Table 1 lists the minimum direct gap, ionisation energy and electron affinity of 8 films with (010) faces that contain tin. I calculated all values with PBEsol in GPAW.

```
crystal          crystal structure                     film  minimum direct gap (eV)  ionisation energy (eV)  electron affinity (eV)
Ge2SnTe3(010)                   Cm                    6.4 Å                      0.5                   4.645                    4.17
Ge2SnTe2Se(010)                 Cm                   10.4 Å                      0.6                   4.598                    4.21
SiGeSn2O8(010)                Cmm2                    9.6 Å                      0.8                   7.168                    6.40
Ge2SnSe3(010)                   Cm                    8.0 Å                      0.8                   4.788                    4.04
SiGeSn(010)                     Cm          6.2 Å, H-capped                      1.4                   4.709                    3.31
Ge2SnC3(010)                  Imm2         15.0 Å, H-capped                      1.6                   4.237                    2.74
SiGe2Sn(010)                  Fmm2          4.9 Å, H-capped                      1.8                   4.974                    3.68
MgZn2SnO4(010)                   –  11 Å, Sn at the surface                      2.3                   5.463                    3.43
```

As a rule, though not without exception, a crystal with a larger electron affinity has a smaller minimum direct gap here. This does not hold for SiGeSn2O8(010) and Ge2SnTe3(010). Although SiGeSn2O8(010) has the larger electron affinity (6.40 eV against 4.17 eV), its minimum direct gap (0.8 eV) is larger than that of Ge2SnTe3(010) (0.5 eV).

I also find the opposite behaviour for SiGe2Sn(010) and SiGeSn(010), where the larger electron affinity belongs to SiGe2Sn(010) (3.68 eV, compared with 3.31 eV for SiGeSn(010)) but the minimum direct gap of SiGe2Sn(010), 1.8 eV, is larger than the 1.4 eV obtained for SiGeSn(010). At 2.3 eV, the minimum direct gap of MgZn2SnO4(010) is the largest in the table. The smallest minimum direct gap, 0.5 eV, belongs to Ge2SnTe3(010).